Lithium interstitials in crystals that contain oxygen compared by maximum gap near the Fermi level, maximum shift of a host atom and defect formation energy

For 15 lithium interstitials in crystals that contain oxygen, the maximum gap near the Fermi level, maximum shift of a host atom and defect formation energy were calculated with PBE using VASP 6.6.1, and the results are collected below.

| crystal | crystal structure | defect | max. gap near the Fermi level (eV) | max. shift of a host atom (Å) | defect formation energy (eV) |
|---|---|---|---|---|---|
| LiNbO2 | P6_3/mmc | Li interstitial, +1% biaxial strain in the (0001) plane, cell of 33 atoms | 1.59 | 0.323 | 2.6 |
| ZnCdW2O8 | P2 | Li interstitial, cell of 25 atoms | 2.93 | 0.132 | -0.7 |
| Mg2GeO4 | P-3m1 | Li interstitial, cell of 29 atoms | 3.10 | 0.236 | 0.2 |
| AlGaIn2O6 | P-6m2 | Li interstitial, cell of 31 atoms | 1.48 | 0.148 | 0.3 |
| TaNbO5 | Pm | Li interstitial, cell of 29 atoms | 1.88 | 0.123 | -1.7 |
| MgZnCdO3 | P3m1 | Li interstitial, cell of 25 atoms | 0.90 | 0.381 | 1.4 |
| BaSrTi2O6 | P4mm | Li interstitial, cell of 31 atoms | 2.14 | 0.459 | 0.9 |
| Cu2O | Cmme | Li interstitial, +2.4% biaxial strain in the (110) plane, cell of 25 atoms | 0.41 | 0.405 | 0.1 |
| MgZn3O4 | P3m1 | Li interstitial, cell of 33 atoms | 1.04 | 0.137 | 0.2 |
| SnO2 | P4_2/mnm | Li interstitial, cell of 25 atoms | 0.71 | 0.121 | -1.1 |
| MgH4Cl2O2 | C2/m | Li interstitial, cell of 37 atoms | 5.13 | 1.167 | 1.2 |
| AlGa2InO6 | R3 | Li interstitial, cell of 41 atoms | 2.38 | 0.304 | 0.4 |
| HfSnO4 | Cmmm | Li interstitial, cell of 25 atoms | 2.28 | 0.131 | -0.2 |
| MgCdSn2O6 | R3 | Li interstitial, cell of 41 atoms | 1.59 | 0.293 | -0.6 |
| AuAsO4 | C2/c | Li interstitial, cell of 37 atoms | 1.70 | 0.251 | -2.4 |

Looking at the maximum shift of a host atom, the Li interstitial in SnO2 is at the low end of the table with 0.121 Å and the Li interstitial in MgH4Cl2O2 at the high end with 1.167 Å. As a rule, the defect formation energy and the maximum shift of a host atom go up together here, though not in every case. The Li interstitial in HfSnO4 and the Li interstitial in AuAsO4 go against this: the Li interstitial in HfSnO4 has a defect formation energy of -0.2 eV and the Li interstitial in AuAsO4 one of -2.4 eV, but the maximum shift of a host atom is 0.131 Å for the Li interstitial in HfSnO4 and 0.251 Å for the Li interstitial in AuAsO4, so that of the Li interstitial in HfSnO4 is smaller. The defects are neutral, and their energies are for atoms exchanged with the pure elements.